The table lists the calculated volume per atom and density of 6 crystals of space group P2/m, obtained with AM05 in VASP. Mean atomic masses are obtained from the formulas alone and are not results of the calculations.

```
crystal,volume per atom (Å³),mean atomic mass (u),density (g/cm³)
MgSnPb4S6,24.13,97.01,6.676
CuAgRu2,13.64,93.39,11.366
ScAl2InN4,10.07,33.72,5.563
NbW2Mo,15.86,139.13,14.570
NiCu,10.77,61.12,9.426
Y2ScInN4,13.09,49.20,6.242
```

As a tendency, a larger volume per atom is found together with a higher mean atomic mass. One exception is NbW2Mo, whose mean atomic mass (139.13 u) is higher than that of MgSnPb4S6 (97.01 u) while its volume per atom (15.86 Å³) is smaller than that of MgSnPb4S6 (24.13 Å³). The volume per atom is largest for MgSnPb4S6 (24.13 Å³) and smallest for ScAl2InN4 (10.07 Å³).